# Results for point defects in crystals that contain selenium: change in volume per atom and distance to the site's neighbours

We calculated the change in volume per atom and distance to the site's neighbours of 11 point defects in crystals that contain selenium with PET-MAD-S 1.6, using UPET, and collect the results here.

```
crystal      crystal structure                                                               defect  change in volume (%)  mean distance to neighbours (Å)
SnSe                 rock salt                                                             12.5% Sb                  0.42                            3.032
InCuSe2                  I-42d                                                               25% Pb                  9.31                            2.909
Cd3Hg3Se5S                P3m1                                           Te-doped, cell of 36 atoms                  1.15                            2.798
IrSnSe                  P2_1/c                                           Bi-doped, cell of 36 atoms                  0.62                            2.729
AlAgSe2             I2_12_12_1  Cd-doped, −1.5% biaxial strain in the (100) plane, cell of 32 atoms                  0.42                            2.679
Cu3SbSe4                 I-42m                                                             16.7% Cd                  5.16                            2.640
Pb5TeSeS3                  R3m                                           Al-doped, cell of 40 atoms                 -1.21                            2.526
Mg2Cd4TeSe5               P3m1                                           Be-doped, cell of 48 atoms                 -1.54                            2.406
TlCu2Se2                I4/mmm                                                                25% S                 -2.05                            2.334
ZnCuSe2                    R3m                                                              7.14% P                 -1.21                            2.277
AlAgSeS                     Cc                                                             12.5% Si                 -0.67                            2.238
```

In this table, InCuSe2 with 25% Pb has the largest change in volume per atom, at 9.31 %, and TlCu2Se2 with 25% S the smallest, at -2.05 %. Crystals with a larger distance to the site's neighbours mostly have a larger change in volume per atom as well, though the trend is not strict. Compare SnSe with 12.5% Sb and Cu3SbSe4 with 16.7% Cd. The distance to the site's neighbours is larger for SnSe with 12.5% Sb (3.032 Å against 2.640 Å), but the change in volume per atom of SnSe with 12.5% Sb is smaller (0.42 % against 5.16 %), contrary to the trend. The mean change in volume per atom is 2.80 % for the 4 crystals that contain copper and -0.12 % for all others.